I calculated the band gap, maximum zone-centre phonon frequency without LO shift and mean nearest-neighbour distance of 14 crystals of space group I-4 that contain nitrogen with r2SCAN, using the unnamed code, and the table lists the results. Of the quantities listed, only the mean atomic mass is not a calculated value, because it is given by the formula. Whether all of these crystals can actually be made is not something such calculations reveal, and some exist only on paper.

```json
[
  {"crystal": "MgCdPb2N4", "band gap (eV)": 0.000, "mean atomic mass (u)": 76, "max. phonon at Γ, no LO shift (cm⁻¹)": 543.8, "mean nearest-neighbour distance (Å)": 2.14},
  {"crystal": "GeSn5N8", "band gap (eV)": 0.661, "mean atomic mass (u)": 56, "max. phonon at Γ, no LO shift (cm⁻¹)": 765.9, "mean nearest-neighbour distance (Å)": 1.97},
  {"crystal": "Ba2SiGeN4", "band gap (eV)": 2.791, "mean atomic mass (u)": 54, "max. phonon at Γ, no LO shift (cm⁻¹)": 885.3, "mean nearest-neighbour distance (Å)": 2.03},
  {"crystal": "Cd2SiGeN4", "band gap (eV)": 1.700, "mean atomic mass (u)": 48, "max. phonon at Γ, no LO shift (cm⁻¹)": 857.2, "mean nearest-neighbour distance (Å)": 1.89},
  {"crystal": "Sr2SiGeN4", "band gap (eV)": 4.005, "mean atomic mass (u)": 41, "max. phonon at Γ, no LO shift (cm⁻¹)": 860.8, "mean nearest-neighbour distance (Å)": 1.98},
  {"crystal": "Zn2GaPN4", "band gap (eV)": 2.866, "mean atomic mass (u)": 36, "max. phonon at Γ, no LO shift (cm⁻¹)": 884.1, "mean nearest-neighbour distance (Å)": 1.79},
  {"crystal": "ZnBeGe2N4", "band gap (eV)": 2.905, "mean atomic mass (u)": 34, "max. phonon at Γ, no LO shift (cm⁻¹)": 764.5, "mean nearest-neighbour distance (Å)": 1.84},
  {"crystal": "Mg2SiSnN4", "band gap (eV)": 2.636, "mean atomic mass (u)": 31, "max. phonon at Γ, no LO shift (cm⁻¹)": 786.7, "mean nearest-neighbour distance (Å)": 1.88},
  {"crystal": "Ca2SiGeN4", "band gap (eV)": 4.314, "mean atomic mass (u)": 30, "max. phonon at Γ, no LO shift (cm⁻¹)": 855.0, "mean nearest-neighbour distance (Å)": 1.93},
  {"crystal": "Al5AsN4", "band gap (eV)": 2.379, "mean atomic mass (u)": 27, "max. phonon at Γ, no LO shift (cm⁻¹)": 674.2, "mean nearest-neighbour distance (Å)": 1.95},
  {"crystal": "Mg2SiGeN4", "band gap (eV)": 4.035, "mean atomic mass (u)": 26, "max. phonon at Γ, no LO shift (cm⁻¹)": 827.0, "mean nearest-neighbour distance (Å)": 1.85},
  {"crystal": "Al4GaN5", "band gap (eV)": 3.964, "mean atomic mass (u)": 25, "max. phonon at Γ, no LO shift (cm⁻¹)": 736.2, "mean nearest-neighbour distance (Å)": 1.90},
  {"crystal": "Si5GeN8", "band gap (eV)": 4.274, "mean atomic mass (u)": 23, "max. phonon at Γ, no LO shift (cm⁻¹)": 955.9, "mean nearest-neighbour distance (Å)": 1.75},
  {"crystal": "LiH2N", "band gap (eV)": 3.885, "mean atomic mass (u)": 6, "max. phonon at Γ, no LO shift (cm⁻¹)": 3508.2, "mean nearest-neighbour distance (Å)": 1.28}
]
```

On the whole, the mean atomic mass is higher where the mean nearest-neighbour distance is larger. The mean atomic mass of Al4GaN5 is lower than that of Zn2GaPN4 (25 u against 36 u), even though Al4GaN5 has the larger mean nearest-neighbour distance (1.90 Å against 1.79 Å). No crystal here exceeds the mean nearest-neighbour distance of MgCdPb2N4, which is 2.14 Å, and none falls below that of LiH2N, which is 1.28 Å.